# Crystals of space group P2_1 compared by formation energy, mean nearest-neighbour distance, density and band gap

Calculated values of formation energy, mean nearest-neighbour distance, density and band gap for 8 crystals of space group P2_1 follow. All runs used PBE in the unnamed plane-wave code.

| crystal | formation energy (eV/atom) | mean nearest-neighbour distance (Å) | density (g/cm³) | band gap (eV) |
|---|---|---|---|---|
| YInPb2Te5 | −0.640 | 2.963 | 6.41 | 1.2 |
| CrAlFeSb | 0.093 | 2.543 | 6.93 | 0.0 |
| MnCrAlSb | 0.103 | 2.530 | 6.94 | 0.0 |
| CoIrSiGe | −0.351 | 2.390 | 11.19 | 0.0 |
| CoPdSiGe | −0.280 | 2.370 | 7.96 | 0.0 |
| ZrSnO4 | −2.234 | 1.953 | 2.68 | 2.9 |
| MgZnSi2N4 | −0.953 | 1.832 | 3.92 | 3.5 |
| TiSiN2O | −1.678 | 1.722 | 2.77 | 2.4 |

Where the band gap is larger, the density is mostly lower. Compare MgZnSi2N4 and ZrSnO4: the band gap is 3.5 eV against 2.9 eV, the density 3.92 g/cm³ against 2.68 g/cm³, so MgZnSi2N4 combines a larger band gap with a density that is higher.